You'll find 8 crystals that contain gallium listed below together with their band gap, minimum optical phonon frequency and mean nearest-neighbour distance, each calculated with r2SCAN using the unnamed plane-wave code.

| crystal | structure | band gap (eV) | min. optical phonon at Γ (cm⁻¹) | mean nearest-neighbour distance (Å) |
|---|---|---|---|---|
| GaMoO4 | Cmmm | 0.00 | 114.24 | 1.93 |
| Sr2CaGa3Si3H3 | R3 | 0.64 | 98.59 | 2.09 |
| Sr2CaGa3Ge3H3 | R3 | 0.82 | 91.29 | 2.10 |
| Ga3As2N | I-4m2 | 0.00 | 73.65 | 2.25 |
| Al2GaAs3 | Imm2 | 1.80 | 90.46 | 2.46 |
| Ga2InAs3 | P3m1 | 0.29 | 46.34 | 2.48 |
| NbGa3 | I4/mmm | 0.00 | 86.08 | 2.68 |
| CaLiGa | P-6m2 | 0.00 | 48.69 | 2.93 |

The minimum optical phonon frequency is highest for GaMoO4, at 114.24 cm⁻¹, and lowest for Ga2InAs3, at 46.34 cm⁻¹. On the whole, crystals with a higher minimum optical phonon frequency have a smaller mean nearest-neighbour distance, though not without exceptions. There are exceptions, such as Al2GaAs3 compared with Ga3As2N. The minimum optical phonon frequency is higher for Al2GaAs3, at 90.46 cm⁻¹ rather than 73.65 cm⁻¹, and yet the mean nearest-neighbour distance is larger, at 2.46 Å rather than 2.25 Å.